Listed in this table are 9 point defects in crystals that contain niobium, together with their distance to the site's neighbours and density of states near the Fermi level. All values were calculated with rev-vdW-DF2 using Quantum ESPRESSO.

| crystal | crystal structure | defect | mean distance to neighbours (Å) | DOS within 0.4 eV of the Fermi level (states/eV per atom) |
|---|---|---|---|---|
| NbMoSe2S2 | P-6m2 | Sb-doped, cell of 24 atoms | 2.7081 | 0.61 |
| HfNbTe4 | P-6m2 | 25% As | 2.5818 | 0.62 |
| NbWMo2Se8 | P-6m2 | Bi-doped, cell of 36 atoms | 2.8904 | 0.39 |
| Nb3CrMoN5 | P3m1 | 20% S | 2.4909 | 0.58 |
| NbWSe3S | P3m1 | 16.7% As | 2.5704 | 0.61 |
| NbMoSe4 | P-6m2 | Ta-doped, cell of 24 atoms | 2.5835 | 0.39 |
| Nb2CS2 | R-3m | P-doped, cell of 35 atoms | 2.5442 | 0.29 |
| NbPt2Se6 | P-3m1 | 25% Bi | 2.8514 | 0.43 |
| NbW3SeS7 | P3m1 | 4.76% Sb | 2.8002 | 0.35 |

For the crystals listed, knowledge of the density of states near the Fermi level gives little indication of the distance to the site's neighbours. Of the crystals in the table, HfNbTe4 with 25% As has the highest density of states near the Fermi level, at 0.62 states/eV per atom, and P-doped Nb2CS2 the lowest, at 0.29 states/eV per atom.